**Computed band gap and electron affinity of films with (110) faces that contain nitrogen**

Here we turn to 7 films with (110) faces that contain nitrogen. Their band gap and electron affinity, as listed in the table, come from calculations with PBE0@PBE performed in GPAW 26.7.0. For the structures themselves, a prior relaxation with r2SCAN was used.

```
crystal       crystal structure    film  band gap (eV)  electron affinity (eV)
AlN(110)            zinc blende  12.4 Å           4.75                    2.22
Ge2N2O(110)              Cmc2_1  19.7 Å           4.37                    3.53
H4BrN(110)                P-43m  14.0 Å           5.69                    1.13
BN(110)             zinc blende   6.4 Å           4.43                    3.45
LiSi2N3(110)             Cmc2_1   4.6 Å           5.26                    1.19
GaN(110)            zinc blende   9.5 Å           3.44                    3.49
Al2InN3(110)             Cmc2_1   4.9 Å           2.80                    3.38
```

The largest electron affinity in the table, 3.53 eV, belongs to Ge2N2O(110), whereas H4BrN(110) has the smallest, 1.13 eV. The table shows a general tendency for the electron affinity to decrease with increasing band gap, even if individual crystals depart from it. Counter to this trend, the band gap of Ge2N2O(110) (4.37 eV) is larger than that of Al2InN3(110) (2.80 eV), and yet the electron affinity of Ge2N2O(110) (3.53 eV) is larger than that of Al2InN3(110) (3.38 eV).